In this experiment 12 elemental crystals were calculated with r2SCAN in the unnamed code, and their volume per atom and density are set out below.

```
crystal  structure  volume per atom (Å³)  density (g/cm³)
Sb           Pm-3m                 29.43             6.87
W             R-3m                 16.29            18.74
Bi         diamond                 47.37             7.33
Na           P-3m1                 37.81             1.01
As           Pm-3m                 19.80             6.28
Au        I4_1/amd                 19.14            17.09
S           P3_221                 26.07             2.04
La           Pm-3m                 35.89             6.43
Cd          P6/mmm                 24.25             7.70
Be         diamond                 15.00             1.00
Tl             bcc                 29.98            11.32
O             P2/c                 12.12             2.19
```

Bi shows the largest volume per atom in the table (47.37 Å³), O the smallest (12.12 Å³). Between density and volume per atom the table reveals no consistent trend. For each crystal the density follows from the mean atomic mass divided by the volume per atom, the former in u and the latter in Å³. The factor 1.6605 converts this to g/cm³.